Listed below are 10 sheets that contain selenium with their ionisation energy, band gap and electron affinity, all calculated with LDA using SIESTA. Before these calculations, the structures were relaxed with PBE+D3(BJ).

```
crystal              form  ionisation energy (eV)  band gap (eV)  electron affinity (eV)
Re3Se4Cl         2 layers                     6.4          1.104                    5.32
TiSnSe4          2 layers                     5.7          0.000                    5.63
MoSeS            4 layers                     4.7          0.627                    4.11
Ga3Te2Se     single layer                     5.2          1.568                    3.63
HfSn2Se6         2 layers                     6.0          0.169                    5.87
Pt4SnSe10    single layer                     5.7          0.957                    4.76
Sc2Te2Se     single layer                     5.3          0.551                    5.20
AlAuSe2          2 layers                     5.0          0.522                    4.48
Bi3SbTe3Se3      2 layers                     5.3          0.396                    4.95
HfPtSe4      single layer                     5.5          0.600                    4.92
```

The largest electron affinity in the table belongs to HfSn2Se6, at 5.87 eV, and the smallest to Ga3Te2Se, at 3.63 eV. Crystals with a higher ionisation energy tend to have a larger electron affinity. The tendency does not hold for Pt4SnSe10 and Sc2Te2Se. Although Pt4SnSe10 has a higher ionisation energy, 5.7 eV against 5.3 eV, its electron affinity of 4.76 eV is smaller than the 5.20 eV of Sc2Te2Se. Averaged over the 3 crystals that contain tin, the electron affinity is 5.42 eV. The remaining crystals average 4.66 eV.